### Computed band gaps in crystals that contain oxygen

In this table you will find 11 crystals that contain oxygen. I computed their band gaps with PBE, running CP2K 2026.2. These values rest on structures that had already been relaxed, using LDA rather than the present method. I have included the mean atomic mass, but it was not calculated in the same sense as the other columns. It comes from the formula alone.

```
crystal	structure	band gap (eV)	mean atomic mass (u)
InPb2PO6	P4/mmm	0.375	66
TaNbW2O8	Cmmm	0.000	64
Cs2TaNbO6	P4/mmm	1.373	64
Ta2NbMoO8	Cmm2	0.000	57
LaLuNb2O8	C2	3.512	52
SrCdCuO3	Imm2	0.000	52
TaNbCu2O6	R32	0.524	50
TiTa2VO8	Cm	0.000	49
Sc2TaNbO8	P2	3.931	41
RbScO2	R-3m	3.253	41
VO	rock salt	0.000	33
```

If there is a connection between band gap and mean atomic mass in these crystals, the table does not show it clearly.

Band gaps calculated with PBE are usually smaller than measured ones.